The table lists the density, formation energy and mean nearest-neighbour distance of 14 crystals of space group P6_3/mmc that contain iron, calculated with PET-OMat-S in UPET. Mean atomic masses come from the formulas, not from the calculations.

| crystal | mean atomic mass (u) | density (g/cm³) | formation energy (eV/atom) | mean nearest-neighbour distance (Å) |
|---|---|---|---|---|
| TaFe2 | 97.5 | 12.5 | -0.209 | 2.50 |
| Zr2GaFe3 | 70.0 | 7.8 | -0.378 | 2.60 |
| CrFeGe | 60.2 | 7.6 | 0.066 | 2.47 |
| Fe2Si | 46.6 | 6.9 | -0.268 | 2.35 |
| Nb2FeCo3 | 69.7 | 9.1 | -0.150 | 2.51 |
| TiFe2 | 53.2 | 7.0 | -0.292 | 2.49 |
| HfFe2 | 96.7 | 11.5 | -0.304 | 2.59 |
| GaFe3 | 59.3 | 8.1 | -0.113 | 2.52 |
| Fe2W | 98.5 | 13.4 | -0.018 | 2.44 |
| FeNiGe | 62.4 | 8.5 | -0.146 | 2.41 |
| Fe3Re | 88.4 | 12.8 | -0.018 | 2.50 |
| Be2Fe | 24.6 | 4.8 | -0.292 | 2.18 |
| Fe2Ge | 61.4 | 8.3 | -0.035 | 2.42 |
| Fe2Mo | 69.2 | 9.5 | -0.008 | 2.45 |

Crystals with a higher mean atomic mass mostly have a higher density as well. Not all crystals follow this. Zr2GaFe3 has a higher mean atomic mass than FeNiGe (70.0 u against 62.4 u) but a lower density (7.8 g/cm³ against 8.5 g/cm³). Zr2GaFe3 is less dense than FeNiGe despite its heavier atoms, because they take up more room (14.86 Å³ per atom against 12.14 Å³). Of all entries, Fe2W has the highest density (13.4 g/cm³) and Be2Fe the lowest density (4.8 g/cm³).